For 6 hydrogen interstitials in crystals that contain ruthenium, the maximum shift of a host atom and density of states near the Fermi level were calculated with r2SCAN using VASP, and the results are collected in the table below.

| crystal | crystal structure | defect | max. shift of a host atom (Å) | DOS within 0.4 eV of the Fermi level (states/eV per atom) |
|---|---|---|---|---|
| Ru | hcp | H interstitial, cell of 37 atoms | 0.037 | 0.7 |
| MgRuN2 | R3m | H interstitial, cell of 29 atoms | 0.244 | 0.4 |
| RuB2 | Pmmn | H interstitial, cell of 25 atoms | 0.031 | 0.3 |
| AlRu | CsCl type | H interstitial, cell of 33 atoms | 0.113 | 0.7 |
| Ir2RuWO8 | Cmm2 | H interstitial, cell of 25 atoms | 0.319 | 0.4 |
| Al3CuRu | I4mm | H interstitial, cell of 26 atoms | 0.282 | 0.3 |

Knowing the maximum shift of a host atom of a crystal in this table tells us little about its density of states near the Fermi level. The maximum shift of a host atom ranges from 0.031 Å for the H interstitial in RuB2 to 0.319 Å for the H interstitial in Ir2RuWO8.